Substitution energy and maximum gap near the Fermi level in silicon-doped crystals

This table covers 13 silicon-doped crystals. Its columns give the substitution energy and maximum gap near the Fermi level. The numbers come from rVV10 calculations run in the unnamed code.

```
crystal   crystal structure                      defect  substitution energy (eV)  max. gap near the Fermi level (eV)
PdGeS3                 C2/m  Si-doped, cell of 30 atoms                     −0.88                                 1.0
PdN2O6               P2_1/c  Si-doped, cell of 36 atoms                     −4.52                                 0.6
Bi4Se3S3                 Pm  Si-doped, cell of 40 atoms                      1.02                                 1.0
GeSe                   Pnma  Si-doped, cell of 32 atoms                      0.56                                 0.8
GeS2               P4_2/nmc  Si-doped, cell of 24 atoms                     −0.87                                 0.8
TiPBr                  P3m1  Si-doped, cell of 27 atoms                      2.31                                 0.7
AgNO2                  Imm2  Si-doped, cell of 32 atoms                     −2.93                                 1.1
Al2SbP                P-4m2  Si-doped, cell of 32 atoms                      0.86                                 0.5
GeBi2Te4               R-3m  Si-doped, cell of 28 atoms                      1.18                                 0.4
BN                    P-6m2  Si-doped, cell of 48 atoms                      8.20                                 1.8
WS2                P6_3/mmc  Si-doped, cell of 24 atoms                      3.65                                 0.7
SbAs3Te6             P2_1/m  Si-doped, cell of 40 atoms                      0.41                                 0.3
Bi2Te3                 R-3m  Si-doped, cell of 35 atoms                      2.66                                 0.3
```

The substitution energy does not rise or fall in any clear way with the maximum gap near the Fermi level. For these crystals, the two seem unrelated. The table contains 3 crystals that contain tellurium. For these, the mean maximum gap near the Fermi level comes to 0.3 eV. For all others it comes to 0.9 eV.

We treat only neutral defects. The defect energies are given for exchange of atoms with the pure elements.